Below are the densities of states near the Fermi level for 15 crystals of four elements, calculated with WC as implemented in FLEUR. Before these calculations, all structures had been relaxed with PBE. The mean atomic mass does not depend on the calculations at all, as it is fixed by the formula.

| crystal | structure | DOS within 0.2 eV of the Fermi level (states/eV per atom) | mean atomic mass (u) |
|---|---|---|---|
| Mn2NiAuBi2 | R3m | 0.246 | 131 |
| In2NiCu2Au | P-6m2 | 0.330 | 102 |
| NiPd2PtGe2 | P-4m2 | 0.179 | 102 |
| TaW2CN2 | Amm2 | 0.330 | 98 |
| Hf2V2SiGe | P4mm | 0.443 | 93 |
| HfTa2NbN4 | Cmmm | 0.386 | 86 |
| ZrHf3CN3 | R3m | 0.292 | 85 |
| TaW2Mo2C5 | P3m1 | 0.287 | 80 |
| SrLuAl4Ge4 | P2/m | 0.209 | 66 |
| Ti3Pd3Si2Ge | P-62m | 0.541 | 66 |
| Hf2Ti2CN3 | R3m | 0.362 | 63 |
| Cd2Co3Ni3C2 | Pmmm | 0.681 | 60 |
| Co2Ni2SiGe | P3m1 | 0.791 | 56 |
| Ti2TaVSi4 | Pmmm | 0.547 | 55 |
| TiMo3CN3 | P3m1 | 0.581 | 49 |

The density of states near the Fermi level spans from 0.179 states/eV per atom for NiPd2PtGe2 up to 0.791 states/eV per atom for Co2Ni2SiGe. The density of states near the Fermi level and the mean atomic mass broadly run against each other here: where the first is higher, the second is usually lower. One pair that goes against the trend is In2NiCu2Au and SrLuAl4Ge4. The density of states near the Fermi level is 0.330 states/eV per atom for In2NiCu2Au and 0.209 states/eV per atom for SrLuAl4Ge4, while the mean atomic mass is 102 u and 66 u, so the mean atomic mass of In2NiCu2Au is higher despite its higher density of states near the Fermi level. These results do not show whether each crystal can be made in practice, and some of them exist only on paper.